Calculated band gaps of crystals of space group P6_3/mmc that contain sulfur

I've put the band gaps of 13 crystals of space group P6_3/mmc that contain sulfur into the table below. The figures come from HSE06 calculations run in VASP. These calculations start from structures relaxed earlier with r2SCAN. Unlike the other values, the mean atomic mass does not depend on the calculations, only on the formula.

| crystal | band gap (eV) | mean atomic mass (u) |
|---|---|---|
| NbS | 0.0 | 62.48 |
| TaSnS2 | 0.0 | 90.94 |
| TaInS2 | 0.0 | 89.97 |
| LiTaS2 | 0.6 | 63.00 |
| BaPdS3 | 0.9 | 67.99 |
| ScTlS2 | 1.5 | 78.36 |
| BaPtS3 | 1.6 | 85.72 |
| MgS2 | 2.1 | 29.48 |
| NaS | 2.4 | 27.52 |
| AlAuS2 | 2.4 | 72.02 |
| AlCuS2 | 2.4 | 38.66 |
| AlAgS2 | 2.6 | 49.74 |
| LiAlS2 | 2.9 | 24.51 |

If you compare two crystals, the one with the larger band gap usually has the lower mean atomic mass. BaPtS3 has a larger band gap than NbS (1.6 eV against 0.0 eV), but its mean atomic mass, 85.72 u, is higher than that of NbS, 62.48 u. The 3 crystals that contain tantalum have a mean band gap of 0.2 eV, compared with 1.9 eV for the rest. Along AlCuS2 2.4 eV, AlAgS2 2.6 eV, AlAuS2 2.4 eV, where one element moves down its group, the band gap does not change in a single direction.